**Values of outward shift of the neighbours, maximum shift of a host atom and defect formation energy for point defects in crystals that contain sulfur**

Values of outward shift of the neighbours, maximum shift of a host atom and defect formation energy are given for 10 point defects in crystals that contain sulfur. They were obtained from MACE-MPA-0+D3(BJ) calculations run in MACE.

```
crystal,crystal structure,defect,mean outward shift of neighbours (Å),max. shift of a host atom (Å),defect formation energy (eV)
TiCdCu2S4,I-42m,"Cd-on-Cu antisite, cell of 32 atoms",0.2,0.211,-0.35
Hf5SeS9,P3m1,"Se-on-S antisite (site 9 of 9), cell of 45 atoms",0.0,0.054,0.45
WMoS4,Pm,"W-on-Mo antisite, cell of 36 atoms",0.0,0.009,0.07
MgCdSeS,R3m,"S-on-Se antisite, cell of 28 atoms",-0.1,0.098,-0.36
Zn2CdHg3Se3S3,P31m,"S-on-Se antisite, cell of 36 atoms",-0.1,0.100,-0.16
W4Se3S5,Cm,"W vacancy (site 1 of 4), cell of 23 atoms",-0.1,0.156,4.04
Cu2SO4,Fddd,"O vacancy, cell of 27 atoms",-0.2,0.343,2.88
In8Se5S3,Pm,"S vacancy (site 3 of 3), cell of 31 atoms",-0.3,0.414,2.62
Zn6Te2Se3S,P3m1,"Te vacancy (site 1 of 2), cell of 35 atoms",-0.3,0.811,2.74
HfPtS4,C2/m,"Hf vacancy, cell of 35 atoms",-0.4,0.803,5.96
```

Crystals with a higher defect formation energy tend to have a smaller outward shift of the neighbours. An exception is the W vacancy in W4Se3S5: its defect formation energy is higher than that of the S vacancy in In8Se5S3 (4.04 eV against 2.62 eV), yet its outward shift of the neighbours is larger (-0.1 Å against -0.3 Å). Energies are for neutral defects. Atoms removed or added are exchanged with the pure elements.